Using SevenNet at the SevenNet-0 level, the elastic constant C12 and Poisson's ratio were worked out for 19 crystals that contain hydrogen, as the table shows.

| crystal | structure | C12 (GPa) | Poisson's ratio |
|---|---|---|---|
| AgHF2 | R-3m | 31.8 | 0.45 |
| BaInH3 | cubic perovskite | 25.5 | 0.43 |
| ThCo2H2 | P6/mmm | 121.2 | 0.42 |
| ThNi2H2 | P6/mmm | 163.5 | 0.40 |
| TiSnH6 | Fm-3m | 24.9 | 0.39 |
| CsKGeH6O6 | R3 | 18.1 | 0.38 |
| CsKHfH6O6 | R3 | 16.2 | 0.37 |
| CsKPbH6O6 | R3 | 14.5 | 0.36 |
| LaHS | P4/nmm | 59.0 | 0.31 |
| LuHS | P4/nmm | 71.7 | 0.30 |
| NdHS | P4/nmm | 68.3 | 0.30 |
| MnHI | P6_3/mmc | 20.9 | 0.28 |
| K2ZnH4 | I4/mmm | 13.6 | 0.26 |
| K2CdH4 | I4/mmm | 10.5 | 0.25 |
| CsRb3H2Br2 | I4/mmm | 2.7 | 0.25 |
| K2MgH4 | I4/mmm | 16.7 | 0.23 |
| CsSrH3 | cubic perovskite | 7.2 | 0.23 |
| GaIn3H12 | R-3m | 10.5 | 0.21 |
| CsBaH3 | cubic perovskite | 7.2 | 0.21 |

Where the Poisson's ratio was higher, the elastic constant C12 was usually higher too. One exception was TiSnH6 compared with LuHS. Its Poisson's ratio was higher, at 0.39 versus 0.30, but its elastic constant C12, at 24.9 GPa, was lower than the 71.7 GPa of LuHS. The expected order also failed to hold for CsKGeH6O6 and NdHS. It was CsKGeH6O6 that had the higher Poisson's ratio, 0.38 against 0.30, but the elastic constant C12 of CsKGeH6O6 was lower, 18.1 GPa against 68.3 GPa for NdHS. No crystal in the table exceeded the elastic constant C12 of ThNi2H2, which came to 163.5 GPa, and none fell below the 2.7 GPa of CsRb3H2Br2.